## Mean nearest-neighbour distance, maximum zone-centre phonon frequency without LO shift and formation energy of crystals of three elements

For 16 crystals of three elements, the mean nearest-neighbour distance, maximum zone-centre phonon frequency without LO shift and formation energy were calculated at the SevenNet-l3i5 level using SevenNet. The results are collected in the following table. The mean atomic mass is not a result of the calculations. It follows directly from the chemical formula.

| crystal | structure | mean nearest-neighbour distance (Å) | mean atomic mass (u) | max. phonon at Γ, no LO shift (cm⁻¹) | formation energy (eV/atom) |
|---|---|---|---|---|---|
| InAuTe2 | R-3m | 2.98 | 141.75 | 99.81 | -0.1530 |
| Na3AsTe4 | P-42_1c | 2.85 | 81.79 | 219.26 | -0.5367 |
| Al2Pd9Ge | P-3m1 | 2.75 | 90.36 | 236.60 | -0.5417 |
| GaInSe2 | I222 | 2.70 | 85.62 | 243.51 | -0.4399 |
| Zr2CoCu | Pm | 2.68 | 76.23 | 202.48 | -0.2375 |
| CdHgS2 | P3m1 | 2.58 | 94.28 | 271.30 | -0.3901 |
| GePb2C | Cm | 2.48 | 124.76 | 454.78 | 0.9400 |
| InCuF4 | R-3m | 2.22 | 42.39 | 371.14 | -1.9092 |
| Sc3In5N8 | P-4 | 2.14 | 51.31 | 588.92 | -0.5673 |
| BaTiO3 | P4mm | 2.10 | 46.64 | 561.16 | -3.0906 |
| Cr2Al2C3 | C2/m | 1.98 | 27.71 | 706.78 | 0.0587 |
| LuTaO4 | Pnc2 | 1.97 | 69.99 | 800.56 | -3.2641 |
| GaCuF4 | Cmmm | 1.96 | 34.88 | 445.10 | -2.0524 |
| NaLiO2 | P3m1 | 1.91 | 15.48 | 866.31 | -1.1619 |
| Si3GeO8 | C2 | 1.64 | 23.74 | 1152.55 | -2.4959 |
| Ti3CO8 | P3m1 | 1.63 | 23.63 | 1179.85 | -2.4306 |

In general, the higher the maximum zone-centre phonon frequency without LO shift, the smaller the mean nearest-neighbour distance, although the trend is not strict. The trend does not hold for every pair. Sc3In5N8 has the higher maximum zone-centre phonon frequency without LO shift (588.92 cm⁻¹ against 445.10 cm⁻¹), yet its mean nearest-neighbour distance is larger than that of GaCuF4 (2.14 Å against 1.96 Å). Another counterexample follows from the values for Al2Pd9Ge and Zr2CoCu. The maximum zone-centre phonon frequency without LO shift is 236.60 cm⁻¹ for Al2Pd9Ge and 202.48 cm⁻¹ for Zr2CoCu, and the mean nearest-neighbour distance is 2.75 Å for Al2Pd9Ge and 2.68 Å for Zr2CoCu, so Al2Pd9Ge has the higher maximum zone-centre phonon frequency without LO shift but its mean nearest-neighbour distance is larger.